Computed minimum direct gaps of crystals of space group Cmc2_1

We calculated minimum direct gaps for 11 crystals of space group Cmc2_1. The runs used GLLB-SC in GPAW 26.7.0. Results are in the table. The input structures had already been relaxed using PBE. Note on the mass column: it is taken from the formula and was not calculated.

```
crystal   minimum direct gap (eV)  mean atomic mass (u)
Cs2TeSe2                     1.80                   110
Zn3Te2Se                     1.65                    88
Ag2GeS3                      1.36                    64
Rb2S3                        2.92                    53
TaGaO4                       4.47                    52
Zn2SnO3                      3.48                    50
Zn2CdO3                      1.60                    49
Zn3SO2                       2.74                    43
Al2InN3                      3.65                    35
Al2GaN3                      5.08                    28
ScAl2N3                      5.25                    23
```

Sorting by mean atomic mass roughly reverses the order by minimum direct gap. A higher mean atomic mass mostly means a smaller minimum direct gap. Rb2S3 and Zn2CdO3 do not fit. With 53 u against 49 u, Rb2S3 has the higher mean atomic mass. Its minimum direct gap, 2.92 eV, is nonetheless larger than that of Zn2CdO3, 1.60 eV.

TaGaO4 and Zn3SO2 are another exception. TaGaO4 has the higher mean atomic mass (52 u against 43 u), but its minimum direct gap is larger (4.47 eV against 2.74 eV). For crystals that contain aluminium (3 of them), the average minimum direct gap is 4.66 eV. For the others it is 2.50 eV. ScAl2N3 has the largest minimum direct gap in the table, at 5.25 eV. Ag2GeS3 has the smallest, at 1.36 eV.